# Crystals of four elements: density and volume per atom

We ran rev-vdW-DF2 calculations in CP2K for 8 crystals of four elements. The table shows the resulting density and volume per atom. The column for mean atomic mass comes from the formula alone.

```
crystal      structure  density (g/cm³)  mean atomic mass (u)  volume per atom (Å³)
ZrWBC              R3m            10.38                    74                 11.91
ZrPtP2Br2           Pm             6.27                    85                 22.42
Pt4TeSe4S3          Pm             8.48                   110                 21.54
Al4Bi2SbP         Pmm2             4.84                    85                 29.10
TaNbAg2O6           R3             7.93                    59                 12.27
InCuTeS     I2_12_12_1             5.35                    85                 26.22
Nb2MoSnSe8        Pmm2             6.12                    86                 23.33
NaZn2AlTe4       I-42m             4.48                    86                 32.02
```

The largest volume per atom in the table belongs to NaZn2AlTe4, at 32.02 Å³. The smallest belongs to ZrWBC, at 11.91 Å³. A higher density mostly goes with a smaller volume per atom here. The tendency does not hold for Pt4TeSe4S3 compared with TaNbAg2O6. Pt4TeSe4S3 has the higher density, 8.48 g/cm³ against 7.93 g/cm³. Its volume per atom of 21.54 Å³ is still larger than the 12.27 Å³ of TaNbAg2O6. TaNbAg2O6 packs its atoms into less space than Pt4TeSe4S3 does. It is still the less dense of the two. The atoms of Pt4TeSe4S3 average 110 u, compared with 59 u for TaNbAg2O6. The heavier atoms are the whole reason Pt4TeSe4S3 is denser. Averaged over the 3 crystals that contain tellurium, the volume per atom is 26.59 Å³. For the rest it is 19.81 Å³.